Crystals of space group I-4m2 compared by effective hole mass and Poisson's ratio

The table covers 11 crystals of space group I-4m2. For each one it lists the effective hole mass and Poisson's ratio, as calculated in the unnamed code with r2SCAN.

| crystal | hole mass (mₑ) | Poisson's ratio |
|---|---|---|
| AlGa2As3 | 0.2 | 0.24 |
| AlGa2P3 | 0.3 | 0.24 |
| AlGa2Sb3 | 0.1 | 0.24 |
| AlGa2N3 | 0.5 | 0.25 |
| Ga2CuPS2 | 0.4 | 0.28 |
| Ga2CuPSe2 | 0.2 | 0.28 |
| In3AsP2 | 0.1 | 0.29 |
| Lu2VAsO8 | 5.7 | 0.32 |
| LaNbSiGeO8 | 1.2 | 0.33 |
| Th2SiGeO8 | 1.4 | 0.35 |
| ZrGeO4 | 4.7 | 0.36 |

As a rule, the crystals with a larger effective hole mass also have a higher Poisson's ratio, though the rule is not strict. AlGa2P3 and In3AsP2 run against this: AlGa2P3 has the larger effective hole mass (0.3 mₑ against 0.1 mₑ), yet its Poisson's ratio is lower (0.24 against 0.29). Averaged over the 4 crystals that contain oxygen, the Poisson's ratio is 0.34, compared with 0.26 for the remaining ones.